### Static permittivity, band gap, density and volume per atom of crystals of three elements

Here we collect 7 crystals of three elements. For each, the static permittivity, band gap, density and volume per atom were calculated with PBEsol+U, using the unnamed plane-wave code.

```
crystal               static relative permittivity  band gap (eV)  density (g/cm³)  volume per atom (Å³)
MgZnSe2 (P3m1)                                8.71            1.6            4.229                 24.31
LiCuS (half-Heusler)                         10.21            1.6            4.055                 14.00
AlCuTe2 (I-42d)                              10.56            1.5            5.305                 27.05
CuScO2 (P6_3/mmc)                            12.49            3.1            4.626                 12.61
ScAuO2 (P6_3/mmc)                            15.07            1.9            8.401                 13.54
ScAuO2 (R-3m)                                15.15            1.8            8.399                 13.54
MgZnO2 (R-3m)                                16.22            2.8            5.296                  9.54
```

There is a general tendency for the static permittivity to be lower in crystals whose volume per atom is larger. An exception appears with ScAuO2 (R-3m) and CuScO2. The static permittivity of ScAuO2 (R-3m) is higher (15.15, against 12.49 for CuScO2), even though ScAuO2 (R-3m) has the larger volume per atom (13.54 Å³, against 12.61 Å³). If we separate out the 4 crystals that contain oxygen, their static permittivity averages 14.73. For the rest, the average is 9.83. The highest static permittivity in the table belongs to MgZnO2 (16.22). The lowest static permittivity belongs to MgZnSe2 (8.71).